**Table of change in volume per atom and distance to the site's neighbours for point defects in crystals that contain zirconium**

This table holds 16 point defects in crystals that contain zirconium. For each one it gives the change in volume per atom and distance to the site's neighbours, as calculated with SevenNet-0 in SevenNet.

| crystal | crystal structure | defect | change in volume (%) | mean distance to neighbours (Å) |
|---|---|---|---|---|
| Zr2Hf4C3N3 | Cm | 8.33% B | 0.54 | 2.348 |
| ZrHfN2 | P-6m2 | C-doped, cell of 36 atoms | 0.41 | 2.287 |
| ZrHfTiN3 | Imm2 | S-doped, cell of 30 atoms | 2.53 | 2.433 |
| Ba3Zr2O7 | I4/mmm | F-doped, cell of 24 atoms | 1.23 | 2.419 |
| ZrSiO4 | F-43m | Ga-doped, cell of 24 atoms | 4.83 | 1.827 |
| Zr2Ni | I4/mcm | 12.5% Pt | 1.69 | 2.816 |
| Zr3TiPt4Si4 | Pm | Pd-doped, cell of 24 atoms | -0.03 | 2.828 |
| ZrO2 | P4_2/nmc | 12.5% Ta | -1.18 | 1.950 |
| Zr3Ag | P4/mmm | 4.17% Sc, −1% biaxial strain in the (001) plane | 0.29 | 3.127 |
| Zr2Hf2C3N | R-3m | Pb-doped, cell of 32 atoms | 2.24 | 2.497 |
| ZrHf3O8 | Pmm2 | N-doped, cell of 24 atoms | -0.02 | 2.088 |
| ZrN | rock salt | 12.5% C | 0.86 | 2.303 |
| SrZrO3 | Pnma | 8.33% F | 1.66 | 2.304 |
| Rb2Zr3OF12 | R-3m | K-doped, cell of 36 atoms | -1.31 | 2.841 |
| ZrCoH3 | Cmcm | 12.5% Ni | 0.11 | 1.658 |
| ZrHfSi2O8 | I-4m2 | Ga-doped, cell of 36 atoms | 1.97 | 1.810 |

The change in volume per atom ranges from -1.31 % for K-doped Rb2Zr3OF12 to 4.83 % for Ga-doped ZrSiO4. The change in volume per atom does not follow the distance to the site's neighbours in any clear way here. Zr2Ni with 12.5% Pt and K-doped Rb2Zr3OF12 have nearly the same distance to the site's neighbours: 2.816 Å and 2.841 Å. Their change in volume per atom differs clearly, 1.69 % against -1.31 %.